Calculated values: volume per atom, density and formation energy of crystals of space group C222

For 7 crystals of space group C222 I calculated volume per atom, density and formation energy with PBE. The runs were done in VASP, and the results are in the table. Mean atomic mass is fixed by composition and is listed for reference, not as a result.

```
crystal      mean atomic mass (u)  volume per atom (Å³)  density (g/cm³)  formation energy (eV/atom)
ZrTi2O6                        31                 21.87             2.39                     −3.0972
HfNb2O6                        51                 23.79             3.57                     −2.6093
TiSn2O6                        42                 22.39             3.14                     −1.8651
ZrHf2TiS8                      63                 23.08             4.51                     −1.3663
Sr2Ni3CuAs4                    71                 18.49             6.42                     −0.6251
Al8NiAgIr2                     64                 15.88             6.68                     −0.4181
Ge2BiSb3S8                     70                 23.83             4.86                     −0.1536
```

Of all entries, Ge2BiSb3S8 has the highest formation energy, at −0.1536 eV/atom. ZrTi2O6 has the lowest, at −3.0972 eV/atom. There is a positive tendency between formation energy and density. Where the formation energy is higher, the density is mostly higher too. The tendency breaks for TiSn2O6 and HfNb2O6. Although the formation energy of TiSn2O6 (−1.8651 eV/atom) is higher than that of HfNb2O6 (−2.6093 eV/atom), the density of TiSn2O6 (3.14 g/cm³) is lower than that of HfNb2O6 (3.57 g/cm³).